**Films with (10-10) faces: mean nearest-neighbour distance and surface energy**

Below you'll find the mean nearest-neighbour distance and surface energy of 13 films with (10-10) faces. Everything was calculated in UPET 0.3.1 at the PET-OMAD-S level.

| crystal | crystal structure | film | mean nearest-neighbour distance (Å) | surface energy (J/m²) |
|---|---|---|---|---|
| SnPb2Te2Se(10-10) | P-3m1 | 15.4 Å | 2.980 | 0.41 |
| CuAu5Sn6(10-10) | P-3m1 | 11.2 Å | 2.725 | 0.69 |
| ScCuSi(10-10) | P-62m | 5.5 Å | 2.519 | 2.00 |
| TiTaC2(10-10) | R-3m | 5.4 Å | 2.018 | 4.14 |
| AuPdSn2(10-10) | P-3m1 | 14.6 Å | 2.712 | 0.79 |
| NiAg(10-10) | R-3m | 3.9 Å | 2.463 | 1.49 |
| Fe(10-10) | hcp | 12.8 Å | 2.361 | 3.26 |
| YTaC2(10-10) | R-3m | 3.8 Å | 1.953 | 2.76 |
| TaN(10-10) | P-62m | 16.5 Å | 2.072 | 2.50 |
| TaNbN2(10-10) | P-3m1 | 7.5 Å | 2.137 | 2.01 |
| ZnTe(10-10) | wurtzite | 3.8 Å | 2.565 | 0.26 |
| Sn3Te2Se(10-10) | P-3m1 | 3.8 Å | 2.836 | 0.54 |
| ZnGeN2(10-10) | R-3m | 4.3 Å | 1.884 | 1.50 |

Crystals with a higher surface energy mostly have a smaller mean nearest-neighbour distance. It doesn't hold for Fe(10-10) compared with ZnGeN2(10-10). Its surface energy is higher (3.26 J/m² against 1.50 J/m²), yet its mean nearest-neighbour distance, at 2.361 Å, is larger than that of ZnGeN2(10-10), at 1.884 Å.

If you split off the 3 crystals that contain tellurium, their average surface energy is 0.40 J/m², compared with 2.11 J/m² for the others. The highest surface energy in the table belongs to TiTaC2(10-10), at 4.14 J/m², and the lowest to ZnTe(10-10), at 0.26 J/m².